### Computed elastic constant C33, minimum optical phonon frequency and estimated Vickers hardness of selected crystals of space group R3m that contain arsenic

This table gives the elastic constant C33, minimum optical phonon frequency and estimated Vickers hardness of 12 crystals of space group R3m that contain arsenic, as obtained from PBE calculations carried out in VASP.

| crystal | C33 (GPa) | min. optical phonon at Γ (cm⁻¹) | estimated Vickers hardness (GPa) |
|---|---|---|---|
| Ga2In3Sb2As3 | 93.7 | 27.86 | 4 |
| Al2In3As4P | 114.7 | 33.46 | 5 |
| Al2Ga2Sb3As | 100.8 | 39.19 | 5 |
| AlIn3Sb3As | 79.4 | 39.88 | 3 |
| Al3GaSb3As | 104.4 | 41.83 | 5 |
| AlGa4As5 | 131.0 | 42.71 | 6 |
| Al4Sb2AsP | 121.4 | 43.66 | 5 |
| Al5SbAs3P | 132.6 | 44.56 | 6 |
| Al4InAs2P3 | 142.3 | 48.13 | 6 |
| Al5As3P2 | 146.6 | 54.98 | 6 |
| Al2SbAs | 115.0 | 59.81 | 5 |
| B4SbAsP2 | 334.1 | 93.98 | 18 |

Looking down the table, one sees that the minimum optical phonon frequency mostly follows the elastic constant C33: crystals with a higher elastic constant C33 usually have a higher minimum optical phonon frequency. A comparison of Al5SbAs3P with Al2SbAs runs against this tendency: Al5SbAs3P has a higher elastic constant C33 (132.6 GPa against 115.0 GPa), and yet its minimum optical phonon frequency, 44.56 cm⁻¹, is lower than the 59.81 cm⁻¹ of Al2SbAs. The tendency is broken again by Al2In3As4P and AlIn3Sb3As. For Al2In3As4P we find a higher elastic constant C33 than for AlIn3Sb3As, namely 114.7 GPa against 79.4 GPa, and yet a minimum optical phonon frequency of 33.46 cm⁻¹, which is lower than the 39.88 cm⁻¹ found for AlIn3Sb3As. Averaged over the 4 crystals that contain indium, the minimum optical phonon frequency is 37.33 cm⁻¹. For the others, the mean is 52.59 cm⁻¹.